### Calculated mean nearest-neighbour distance, density of states near the Fermi level and density of crystals that contain carbon

Listed here are 13 crystals that contain carbon with their mean nearest-neighbour distance, density of states near the Fermi level and density. The values come from calculations with rev-vdW-DF2, run in VASP. As with all calculations of this kind, the results do not show whether each crystal can be made, and some exist only on paper.

| crystal | structure | mean nearest-neighbour distance (Å) | DOS within 0.2 eV of the Fermi level (states/eV per atom) | density (g/cm³) |
|---|---|---|---|---|
| Si2GeC | P3m1 | 2.05 | 0.2 | 3.683 |
| NbSi3C4 | P3m1 | 1.92 | 0.3 | 4.098 |
| Si4GeSnC4 | R3m | 1.99 | 0.2 | 4.354 |
| Ti4CN2 | I-4m2 | 2.07 | 0.7 | 5.003 |
| Si3PbC6 | R3m | 1.83 | 0.2 | 5.390 |
| TaSi4SnC4 | R3m | 2.00 | 0.3 | 5.973 |
| BeAg2SiC2 | P-6m2 | 2.06 | 0.3 | 5.979 |
| NbC | R3m | 2.08 | 0.4 | 6.737 |
| GePbC2 | R3m | 2.06 | 0.4 | 8.068 |
| Ge2Pb5C3 | P3m1 | 2.49 | 0.3 | 8.629 |
| GePb3C4 | Pmm2 | 2.06 | 0.3 | 9.025 |
| Au4GeC2 | R3m | 2.29 | 0.4 | 13.114 |
| WC | rock salt | 2.19 | 0.5 | 15.559 |

Ge2Pb5C3 shows the largest mean nearest-neighbour distance in the table (2.49 Å), while Si3PbC6 shows the smallest (1.83 Å). The mean nearest-neighbour distance and the density mostly rise together in this table. Against the trend, Si2GeC combines a larger mean nearest-neighbour distance than Si3PbC6 (2.05 Å versus 1.83 Å) with a lower density (3.683 g/cm³ versus 5.390 g/cm³). Close in mean nearest-neighbour distance at 2.05 Å and 2.06 Å, Si2GeC and GePb3C4 stand well apart in density, at 3.683 g/cm³ and 9.025 g/cm³.